Using PBE as implemented in VASP 6.6.1, we computed the band gap, mean nearest-neighbour distance and electron affinity of 11 films with (100) faces that contain phosphorus. The table below summarizes these values.

\begin{tabular}{lrrrrr}
\hline
crystal & crystal structure & film & band gap (eV) & mean nearest-neighbour distance (Å) & electron affinity (eV) \\
\hline
Ga5SbP4(100) & Imm2 & 8.0 Å & 1.17 & 2.3909 & 4.0 \\
Ga4SbAsP2(100) & – & 8 Å, Sb at the surface & 1.39 & 2.3976 & 3.8 \\
Al2GaP2N(100) & I-4m2 & 5.5 Å & 0.19 & 2.1139 & 4.7 \\
AlGa3BP5(100) & – & 9 Å, B at the surface & 0.88 & 2.1886 & 4.6 \\
Ga2SbAsP2(100) & Imm2 & 3.9 Å & 0.16 & 2.3896 & 4.9 \\
Al3PN2(100) & Imm2 & 6.7 Å & 2.11 & 1.9231 & 3.4 \\
GaAlP2(100) & P-4m2 & 13.6 Å & 1.04 & 2.3635 & 4.5 \\
Ga4AsP2N(100) & – & 8 Å, N at the surface & 1.32 & 2.1489 & 4.0 \\
GaPSe4(100) & I-4 & 12.0 Å & 1.32 & 2.2613 & 4.5 \\
Ga2In3As2P3(100) & Imm2 & 4.1 Å & 1.21 & 2.4495 & 3.9 \\
In3Sb2P(100) & I-4m2 & 6.8 Å & 0.22 & 2.7282 & 4.4 \\
\hline
\end{tabular}

The largest band gap in the table belongs to Al3PN2(100) (2.11 eV), and the smallest belongs to Ga2SbAsP2(100) (0.16 eV). As a rule, though not without exceptions, a larger band gap goes along with a smaller electron affinity in this set. The trend does not hold for GaPSe4(100) and Ga5SbP4(100). Although the band gap of GaPSe4(100), 1.32 eV, is larger than that of Ga5SbP4(100), 1.17 eV, its electron affinity is larger, at 4.5 eV against 4.0 eV.